Below are 13 crystals of two elements with their density, elastic constant C12 and shear modulus. All values were calculated with PBE using GPAW.

```
crystal,structure,density (g/cm³),C12 (GPa),shear modulus (GPa)
AlF3,ReO3 type,2.853,38.97,75.8
In2S3,R-3c,4.746,64.02,22.7
LaAs,rock salt,5.970,23.03,40.0
YZr3,Cu3Au type,6.075,64.10,27.7
TlI,rock salt,6.117,4.36,6.0
SnC,zinc blende,6.628,86.56,85.6
InN,wurtzite,6.699,95.44,53.6
WO3,P4/nmm,6.728,180.12,88.0
HfC,zinc blende,9.794,151.30,30.8
Ga2Pt,antifluorite,10.245,101.12,22.1
AgPb,CsCl type,10.696,52.00,6.7
Pd3Ru,Cu3Au type,11.731,165.65,85.2
Pd3Ir,Cu3Au type,14.159,175.33,84.2
```

On the whole, the density rises with the elastic constant C12. InN and AgPb run against this: InN has the higher elastic constant C12 (95.44 GPa against 52.00 GPa), yet its density is lower, 6.699 g/cm³ against 10.696 g/cm³. Similarly, In2S3 has a higher elastic constant C12 than TlI, at 64.02 GPa compared with 4.36 GPa, while its density is lower, at 4.746 g/cm³ compared with 6.117 g/cm³. The highest density belongs to Pd3Ir and the lowest density to AlF3.